Worked example with crystals that contain gallium: minimum direct gaps

In this example, VASP 6.6.1 and r2SCAN0 were used to calculate the minimum direct gaps for 13 crystals that contain gallium, and the results are collected in the table below. Before these calculations, the crystal structures had been relaxed with r2SCAN. Strictly speaking, the mean atomic mass is not a result of these calculations but a value that follows from the formula.

| crystal | structure | minimum direct gap (eV) | mean atomic mass (u) |
|---|---|---|---|
| AlGaBN3 | P3m1 | 5.78 | 25 |
| VGaO4 | Cmcm | 5.84 | 31 |
| GaIn2N3 | P3m1 | 1.99 | 57 |
| GaIn4Sb5 | I-4 | 1.18 | 114 |
| Ga4SbAs2P | P-42m | 1.74 | 73 |
| AgGaS2 | I-42d | 3.21 | 60 |
| Ga5InN6 | P3m1 | 2.80 | 46 |
| Y6ScGaN8 | P2/m | 2.31 | 48 |
| AlGa2N3 | Imm2 | 4.78 | 35 |
| AlGa2As3 | P3m1 | 2.55 | 65 |
| AlGa2Sb3 | P3m1 | 1.74 | 89 |
| Ga6Sb2AsP3 | P3m1 | 1.20 | 69 |
| Ga5Sb2As2P | R3m | 1.05 | 77 |

As a general pattern, the mean atomic mass tends to be lower where the minimum direct gap is larger. Some crystals may not follow it. Exceptions do occur, such as AgGaS2 compared with Y6ScGaN8. With 3.21 eV against 2.31 eV, AgGaS2 has the larger minimum direct gap, but its mean atomic mass (60 u) is higher than that of Y6ScGaN8 (48 u). Looking down the column, VGaO4 has the largest minimum direct gap in the table (5.84 eV), while Ga5Sb2As2P has the smallest (1.05 eV). The 5 crystals that contain antimony have a mean minimum direct gap of 1.38 eV. For the others, the mean is 3.66 eV. Compare GaIn4Sb5 and Ga6Sb2AsP3: their minimum direct gap is nearly the same (1.18 eV and 1.20 eV), but their mean atomic mass differs clearly (114 u and 69 u).